Calculated values of elastic constant C11, Debye temperature and Poisson's ratio across crystals of three elements

We compute the elastic constant C11, Debye temperature and Poisson's ratio of 14 crystals of three elements with PBEsol, using GPAW, and collect the results in the table below.

| crystal | structure | C11 (GPa) | elastic Debye temperature (K) | Poisson's ratio |
|---|---|---|---|---|
| TaBeSi | P6_3/mmc | 354.7 | 510 | 0.23 |
| Li6SeS2 | I4/mmm | 80.8 | 494 | 0.20 |
| BaTaO3 | cubic perovskite | 386.2 | 466 | 0.28 |
| BaTiO3 | R3m | 268.0 | 449 | 0.29 |
| ZrGaCo2 | Heusler | 264.1 | 421 | 0.32 |
| Ta2Al3Pt | P6_3/mmc | 331.6 | 418 | 0.25 |
| ZrPdSn | half-Heusler | 203.5 | 329 | 0.30 |
| TiTaGe2 | R-3m | 209.5 | 309 | 0.34 |
| Zn2SeS | P3m1 | 116.1 | 306 | 0.31 |
| HfCoBi | half-Heusler | 266.9 | 296 | 0.28 |
| RbKS | P4/nmm | 31.5 | 183 | 0.30 |
| CsHgCl3 | cubic perovskite | 57.1 | 170 | 0.34 |
| NaAuTe | P6_3/mmc | 111.6 | 152 | 0.33 |
| Cs2WI6 | Fm-3m | 18.9 | 105 | 0.28 |

- The Debye temperature and the elastic constant C11 follow a common trend: where the Debye temperature is higher, the elastic constant C11 is usually higher too.
- One exception is Li6SeS2: its Debye temperature is higher than that of HfCoBi (494 K against 296 K), yet its elastic constant C11 is lower (80.8 GPa against 266.9 GPa).
- The Debye temperature ranges from 105 K for Cs2WI6 to 510 K for TaBeSi.